The table lists maximum gap near the Fermi level and defect formation energy for 12 point defects in crystals that contain magnesium. All values were calculated with PBE in Quantum ESPRESSO 7.5.

| crystal | crystal structure | defect | max. gap near the Fermi level (eV) | defect formation energy (eV) |
|---|---|---|---|---|
| MgMnF4 | Cmmm | Mg-on-Mn antisite, cell of 24 atoms | 2.54 | -3.477 |
| MgZnTeSe | P3m1 | Mg-on-Zn antisite, cell of 36 atoms | 0.59 | -1.221 |
| Mg2Zn3CdO6 | P3m1 | Mg interstitial, cell of 37 atoms | 0.39 | -0.709 |
| Mg3HgSe2S2 | Pmm2 | S-on-Se antisite (next to 2 Hg and 2 Mg), cell of 32 atoms | 1.37 | -0.160 |
| MgZnO2 | R3m | Li interstitial, +3% biaxial strain in the (0001) plane, cell of 29 atoms | 1.58 | -0.141 |
| Mg4NbAlO8 | I-4 | H interstitial, cell of 29 atoms | 3.24 | 1.523 |
| Mg3Zn5O8 | Pm | H interstitial, cell of 33 atoms | 1.45 | 1.550 |
| MgSiAs2 | I-42d | H interstitial, cell of 33 atoms | 1.20 | 1.684 |
| Mg2TiGeO6 | R3 | O interstitial, cell of 41 atoms | 2.89 | 1.905 |
| Mg4ZnS5 | C2/m | Mg vacancy (site 1 of 2), cell of 29 atoms | 2.06 | 4.990 |
| MgZnGa4O8 | F-43m | O vacancy (next to 3 Ga and 1 Mg), cell of 27 atoms | 1.21 | 5.208 |
| Mg5CdO6 | C2/m | O vacancy (next to 6 Mg), cell of 35 atoms | 1.58 | 6.439 |

The maximum gap near the Fermi level is largest for the H interstitial in Mg4NbAlO8 (3.24 eV). It is smallest for the Mg interstitial in Mg2Zn3CdO6 (0.39 eV). The defect formation energy does not follow the maximum gap near the Fermi level in any clear way here. The mean maximum gap near the Fermi level is 1.21 eV for crystals that contain zinc. There are 6 of them. The remaining crystals average 2.14 eV.